The table below lists the formation energy, volume per atom and density of 9 crystals that contain silicon, all calculated with HSE06 in the unnamed plane-wave code.

```
crystal	structure	formation energy (eV/atom)	volume per atom (Å³)	density (g/cm³)
Hf3TaSiGe	Aem2	-0.720	18.2	12.4
Pd2Si	P-62m	-0.872	14.0	9.5
TiTaSi	P-62m	-0.719	15.5	9.1
CoNi2W2Si4	P3m1	0.063	13.8	8.8
Ti2Mo2SiGe	P4mm	-0.494	15.5	6.9
NiPd3Si8	Pm-3m	-0.249	15.2	5.5
Si3Ge4SnC8	Fmm2	0.198	11.7	5.2
SiGe4SnN8	Pm	-0.131	12.6	5.2
Li2HgSiSe4	Ama2	-0.832	24.4	4.7
```

Across the table, the volume per atom was generally smaller for crystals whose formation energy was higher. The tendency did not hold for TiTaSi and Pd2Si. Although the formation energy of TiTaSi was higher (−0.719 eV/atom, compared with −0.872 eV/atom), its volume per atom came out larger (15.5 Å³, compared with 14.0 Å³). Si3Ge4SnC8 gave the highest formation energy of all the crystals listed (0.198 eV/atom), and Pd2Si gave the lowest formation energy (−0.872 eV/atom).